The following table gives the minimum direct gaps of 17 crystals of space group I4/mmm that contain oxygen, as calculated with HSE06@PBE in GPAW. The crystal structures had been relaxed beforehand with PBEsol. The mean atomic mass required no calculation of the crystal and was obtained from the formula alone.

```
crystal,minimum direct gap (eV),mean atomic mass (u)
SiO2,7.099,20
Ca2SiO4,7.211,25
SrLi2Nb2O7,3.969,33
SrO2,4.825,40
Li4I2O,5.744,43
WMoO6,1.833,47
Mg4Sb2O,1.389,51
K2Li2I2O,4.323,52
BaLi2Ta2O7,4.391,52
HfSn2O6,2.588,57
Ca4Sb2O,1.973,60
RbAgO,3.023,70
Li2Ag2I2O,3.386,71
Rb2HgO2,3.699,81
CsAgO,2.951,86
Sr4Sb2O,1.746,87
Ba4Sb2O,1.158,116
```

Of the crystals in the table, Ca2SiO4 had the largest minimum direct gap, at 7.211 eV, and Ba4Sb2O the smallest, at 1.158 eV. A tendency was apparent for the minimum direct gap to be smaller in crystals whose mean atomic mass was higher. This did not hold for Rb2HgO2 and Mg4Sb2O. The mean atomic mass of Rb2HgO2, 81 u, exceeded that of Mg4Sb2O, 51 u, but the minimum direct gap of Rb2HgO2 was larger, at 3.699 eV against 1.389 eV. The mean atomic mass was almost equal for Mg4Sb2O (51 u) and BaLi2Ta2O7 (52 u), whereas the minimum direct gap was 1.389 eV for the former and 4.391 eV for the latter. The 4 crystals that contain antimony had a mean minimum direct gap of 1.567 eV, against 4.234 eV for the others.

Calculations of this kind did not establish whether all of these crystals could be made, and some of them existed only on paper.